### Calculated mean nearest-neighbour distance, longitudinal speed of sound and Young's modulus for crystals of space group Cm that contain nitrogen

Each of the 8 crystals of space group Cm that contain nitrogen in the table was calculated with PBEsol in VASP 6.6.1, and the columns give the mean nearest-neighbour distance, longitudinal speed of sound and Young's modulus that came out.

```
crystal    mean nearest-neighbour distance (Å)  longitudinal speed of sound (km/s)  Young's modulus (GPa)
B6PN5                                     1.60                              14.485                 676.61
Al2GaB3N6                                 1.67                              10.467                 355.81
NaLiSi4N6                                 1.80                              10.389                 286.45
GaAlN2                                    1.91                               8.545                 284.09
As2PN5                                    1.77                               6.570                 191.94
Al4As2PN                                  2.17                               6.444                 106.60
YAlGaInN4                                 1.98                               6.244                 135.32
AlIn3N4                                   2.02                               6.101                 168.46
```

Al4As2PN has the largest mean nearest-neighbour distance in the table, at 2.17 Å, and B6PN5 has the smallest mean nearest-neighbour distance, at 1.60 Å. If you compare two crystals from the table, the one with the higher Young's modulus usually has the smaller mean nearest-neighbour distance. Compare NaLiSi4N6 with As2PN5. Although NaLiSi4N6 has a higher Young's modulus (286.45 GPa versus 191.94 GPa), its mean nearest-neighbour distance is larger (1.80 Å versus 1.77 Å).

These results do not establish that all of the crystals can be made. Some of them have so far existed only on paper.